Results for crystals that contain iodine: maximum atomic spin moment and density

Listed here are maximum atomic spin moment and density for 6 crystals that contain iodine. The values were obtained from calculations with PBE+D3(BJ) in GPAW.

| crystal | max. spin moment of an atom (μB) | density (g/cm³) |
|---|---|---|
| MnI2 (P4/mmm) | 4.162 | 4.0 |
| CrI2 (P2_1) | 3.385 | 5.4 |
| VBi2SbI2 (P-6m2) | 1.931 | 8.2 |
| MgCuPI (R3m) | 0.067 | 4.6 |
| Fe2AsI (P4mm) | 2.252 | 6.7 |
| Ti2I3Cl3 (Pm) | 0.103 | 4.1 |

Of the listed crystals, VBi2SbI2 has the highest density, at 8.2 g/cm³, and MnI2 the lowest, at 4.0 g/cm³. No clear relation between the maximum atomic spin moment and the density is seen in this table.